Crystals that contain oxygen: volume per atom and band gap

VASP 6.6.1 calculations with PBEsol+U gave the volume per atom and band gap of the 14 crystals that contain oxygen in the table.

```
crystal    structure  volume per atom (Å³)  band gap (eV)
MnGeO3           R3c                  10.1            0.7
VRuO4           Cmmm                  10.0            0.0
TiWO4          I-4m2                  11.0            0.0
In6WO12          R-3                  12.4            2.0
MnPbO3      P6_3/mmc                  12.5            1.2
TiIr3O8         C2/m                  10.7            0.0
Sr2Ti2O5      P4/mmm                  13.2            0.0
Sr2ScVO6      P4/mmm                  12.4            0.0
LaWO4           Cmmm                  14.3            0.0
MgV2O6          C2/m                  13.2            2.7
Ti2Pb2O5      P4/mmm                  13.7            0.0
WSeO2         P4/mmm                  17.9            0.0
La2AlRuO6      Fm-3m                  11.3            0.0
MoSeO2        P4/mmm                  17.8            0.0
```

No pattern connecting volume per atom and band gap emerges from this table. With almost equal volumes per atom, 12.5 Å³ for MnPbO3 and 12.4 Å³ for Sr2ScVO6, the two crystals still differ clearly in band gap: 1.2 eV against 0.0 eV. No crystal in the table exceeds WSeO2 in volume per atom (17.9 Å³), and none falls below VRuO4 (10.0 Å³).